For 14 point defects in crystals that contain selenium, the table lists the maximum gap near the Fermi level and defect formation energy as computed with r2SCAN. I ran all calculations in VASP.

```
crystal,crystal structure,defect,max. gap near the Fermi level (eV),defect formation energy (eV)
RuSe2,Pa-3,"Ru vacancy, cell of 23 atoms",0.30,1.3
In2CuAgTe2Se2,C2,"Se interstitial, cell of 33 atoms",0.37,1.2
Pb2SeS,R-3m,"Pb interstitial, cell of 29 atoms",0.51,2.7
ZnCd3Te2Se2,P3m1,"Te-on-Se antisite (next to 3 Cd and 1 Zn), cell of 32 atoms",0.56,0.5
Cd3Hg2Se2S3,R3m,"Hg-on-Se antisite (next to 4 Hg), cell of 40 atoms",0.68,2.0
Pb3SeS2,P-3m1,"Pb vacancy (next to 3 S and 3 Se), cell of 23 atoms",0.73,2.6
Cd4HgTe4Se,Imm2,"Te vacancy (next to 4 Cd), cell of 29 atoms",1.11,2.8
BaLiAgGeSe4,I-4,"Li vacancy, cell of 31 atoms",1.14,2.6
BiSbSe3,–,"Sb vacancy, sheet, cell of 34 atoms",1.14,2.2
Cd2SeS,P-4m2,"S-on-Se antisite, cell of 32 atoms",1.24,-0.1
Mg2Cd3Te3Se2,Cm,"Mg vacancy (next to 3 Se and 1 Te), cell of 29 atoms",1.77,4.7
Zn2BeTeSe2,P3m1,"Zn vacancy (next to 4 Se), cell of 23 atoms",2.13,3.3
Be4Se3S,P-43m,"S vacancy, cell of 63 atoms",2.19,5.6
Na2SeO4,Fddd,"Se vacancy, cell of 27 atoms",2.36,10.6
```

I observe a tendency for the maximum gap near the Fermi level to increase along with the defect formation energy, with some exceptions. An exception is found for the Pb interstitial in Pb2SeS and the S-on-Se antisite in Cd2SeS: the defect formation energy of the Pb interstitial in Pb2SeS is higher (2.7 eV against −0.1 eV), yet its maximum gap near the Fermi level is smaller (0.51 eV against 1.24 eV). I find the largest maximum gap near the Fermi level for the Se vacancy in Na2SeO4 and the smallest for the Ru vacancy in RuSe2, at 2.36 eV and 0.30 eV respectively.

All defects are neutral, and their energies refer to atoms exchanged with the pure elements.